### Single layers: computed mean nearest-neighbour distance and energy above the bulk

For 10 single layers, mean nearest-neighbour distance and energy above the bulk were calculated with MACE-MPA-0+D3(BJ) in MACE 0.3.16. The table sums up what came out.

\begin{tabular}{lrr}
\hline
crystal & mean nearest-neighbour distance (Å) & energy above the bulk (J/m²) \\
\hline
CdGeI4 & 3.0021 & 0.20 \\
LiBiBr2Cl2 & 2.6747 & 0.21 \\
NiBr2 & 2.5423 & 0.25 \\
In4Te2SeS & 2.6740 & 0.28 \\
Bi2Sb2TeSe3S2 & 2.8138 & 0.36 \\
CaAsTe3 & 2.7094 & 0.38 \\
HfSn3S8 & 2.5766 & 0.41 \\
W2Se3S & 2.4823 & 0.51 \\
WMoSeS3 & 2.4260 & 0.51 \\
Ge2AsP & 2.3991 & 0.54 \\
\hline
\end{tabular}

For energy above the bulk, the range runs from 0.20 J/m² for CdGeI4 up to 0.54 J/m² for Ge2AsP. Sorting by energy above the bulk mostly sorts by mean nearest-neighbour distance in reverse: crystals with a higher energy above the bulk generally show a smaller mean nearest-neighbour distance. The trend breaks for CaAsTe3 and NiBr2. With 0.38 J/m² against 0.25 J/m², the energy above the bulk of CaAsTe3 is higher, while its mean nearest-neighbour distance of 2.7094 Å is larger than the 2.5423 Å of NiBr2.